The table below lists the mean nearest-neighbour distance and band gap of 15 crystals that contain oxygen. All values were calculated with PBEsol+U in SIESTA 5.4.2.

| crystal | mean nearest-neighbour distance (Å) | band gap (eV) |
|---|---|---|
| V2PbP4O14 (P-1) | 1.6298 | 1.5 |
| AlIn2Cu3O6 (P-3m1) | 1.9146 | 0.6 |
| Li2MoSnO6 (R-3) | 1.9428 | 2.1 |
| Li6CdO4 (P4_2/nmc) | 1.9579 | 2.7 |
| CaCo2O4 (spinel) | 1.9676 | 2.3 |
| ZrHfTi2O8 (C222) | 1.9902 | 2.5 |
| BaCu2O2 (I4_1/amd) | 1.9966 | 1.8 |
| BaTiAl2O6 (I-42m) | 2.0017 | 1.7 |
| BaCaTi2O6 (Amm2) | 2.0824 | 2.1 |
| CaTiO3 (cubic perovskite) | 2.0978 | 2.3 |
| KCuO (I4/mmm) | 2.1118 | 1.7 |
| KLaTi2O6 (Fm-3m) | 2.1190 | 2.1 |
| ZnO (rock salt) | 2.1288 | 1.0 |
| Sr2ZrTiO6 (Pmm2) | 2.1294 | 2.3 |
| RbCuO (I4/mmm) | 2.1582 | 1.6 |

Among these crystals, the band gap is largest for Li6CdO4, where it reaches 2.7 eV. It is smallest for AlIn2Cu3O6, at 0.6 eV. Sorting the crystals by mean nearest-neighbour distance does not bring any order into the band gap. In this table, the two properties are not clearly related. ZnO and Sr2ZrTiO6 have nearly the same mean nearest-neighbour distance, 2.1288 Å and 2.1294 Å, but their band gap differs clearly: 1.0 eV against 2.3 eV.